The table below lists the maximum atomic spin moment and lattice parameter a of 9 crystals with the cubic perovskite structure, all calculated with PBEsol in VASP.

```
crystal  max. spin moment of an atom (μB)  a (Å)
CaFeH3                                1.1  3.466
RbCoF3                                2.5  4.076
TiVO3                                 2.7  3.793
FePbO3                                2.7  3.823
NdVO3                                 3.2  3.804
SmNiO3                                5.1  3.729
NdNiO3                                2.8  3.732
NdMnO3                                3.1  3.788
LaCoO3                                1.2  3.777
```

Of the crystals in the table, SmNiO3 has the largest maximum atomic spin moment, at 5.1 μB, and CaFeH3 has the smallest maximum atomic spin moment, at 1.1 μB. We see no clear link between the lattice parameter a and the maximum atomic spin moment among these crystals.